The table below lists the density, volume per atom and formation energy of 19 crystals that contain barium, as calculated with MACE-MPA-0+D3(BJ) in MACE 0.3.16. The mean atomic mass is given for reference. It is determined by the formula rather than by the calculations.

| crystal | structure | mean atomic mass (u) | density (g/cm³) | volume per atom (Å³) | formation energy (eV/atom) |
|---|---|---|---|---|---|
| BaHfAs2O8 | P-3m1 | 49.47 | 4.983 | 16.49 | −2.39 |
| Ba3ZrTi2O9 | Cmmm | 49.53 | 6.041 | 13.61 | −3.35 |
| BaCaHfTiO6 | F-43m | 49.98 | 6.315 | 13.14 | −3.42 |
| Ba2TiSnO6 | P4/mmm | 53.72 | 6.576 | 13.57 | −2.88 |
| BaGeCO | P3m1 | 59.49 | 5.540 | 17.83 | −0.62 |
| Ba2HfTiO6 | Fm-3m | 59.70 | 7.227 | 13.72 | −3.47 |
| Ba2HfTiO6 | Amm2 | 59.70 | 7.093 | 13.98 | −3.47 |
| Ba6Na2BiSbO12 | R-3 | 63.30 | 6.103 | 17.22 | −2.42 |
| Ba2Sr2ZrHf3O12 | P4mm | 63.43 | 7.297 | 14.43 | −3.58 |
| Ba2ZrHfO6 | Fm-3m | 64.04 | 7.137 | 14.90 | −3.54 |
| Ba2ZrHfO6 | P4/mmm | 64.04 | 7.136 | 14.90 | −3.54 |
| BaS2 | C2/c | 67.15 | 3.793 | 29.40 | −1.57 |
| BaSrHf2O6 | Imm2 | 67.79 | 7.933 | 14.19 | −3.62 |
| Ba3SnO5 | I4/mcm | 67.86 | 6.012 | 18.74 | −2.53 |
| Ba4ZrHf3O12 | Im-3m | 68.40 | 7.690 | 14.77 | −3.58 |
| Ba2SrHf3O9 | Cmmm | 69.45 | 8.001 | 14.41 | −3.62 |
| Ba2BiSbO6 | Fm-3m | 70.14 | 7.228 | 16.11 | −2.29 |
| BaYbPCl | R3m | 94.20 | 5.317 | 29.42 | −1.79 |
| Ba4Sb2O | I4/mmm | 115.55 | 5.361 | 35.79 | −1.57 |

Among these crystals, Ba2SrHf3O9 has the highest density and BaS2 the lowest. A general tendency may be observed here: the higher the density, the lower, as a rule, the formation energy. The tendency does not hold in every case. Compare Ba2BiSbO6 and BaCaHfTiO6: the former has the higher density (7.228 g/cm³ against 6.315 g/cm³), but its formation energy is higher (−2.29 eV/atom against −3.42 eV/atom).